Computed densities of crystals of two elements

This table holds calculated densities for 19 crystals of two elements. The calculations used PBE and were run in VASP 6.6.1. Mean atomic masses are taken from the formulas and are not calculated results.

```
crystal,structure,mean atomic mass (u),density (g/cm³)
Be2B3,R-3c,10.1,2.3
Al3O2,R-3m,22.6,2.6
B7C,Fm-3m,11.0,3.1
MoBr6,C2/m,82.2,4.1
Ga2Se,antifluorite,72.8,4.5
InH2,CdI2 type,38.9,4.6
SrO,CsCl type,51.8,5.6
CdS,Fd-3m,72.2,6.0
Zn5O,F-43m,57.1,6.3
Cu3H,Pm-3n,47.9,7.1
Ag3O4,Pm-3m,55.4,7.2
Tl3Cl,Cu3Au type,162.1,8.5
Hf2Ge3,P-3m1,115.0,9.0
Ni3Sn,Fm-3m,73.7,9.4
Hg3P2,P-3m1,132.7,9.7
Pb2H,CdI2 type,138.5,10.2
Ga3W,P6_3/mmc,98.3,10.3
HfC,Pnma,95.3,12.6
OsRe2,P6/mmm,187.5,20.8
```

At the top of the density range is OsRe2 with 20.8 g/cm³, and at the bottom is Be2B3 with 2.3 g/cm³. Where the density is higher, the mean atomic mass is mostly higher too. The tendency does not hold for Cu3H and MoBr6. With 7.1 g/cm³ against 4.1 g/cm³, Cu3H has the higher density, but its mean atomic mass, 47.9 u, is lower than that of MoBr6, 82.2 u. Although the atoms of MoBr6 are heavier, it is less dense than Cu3H. The reason is the volume per atom: 33.7 Å³ for MoBr6 against 11.2 Å³ for Cu3H.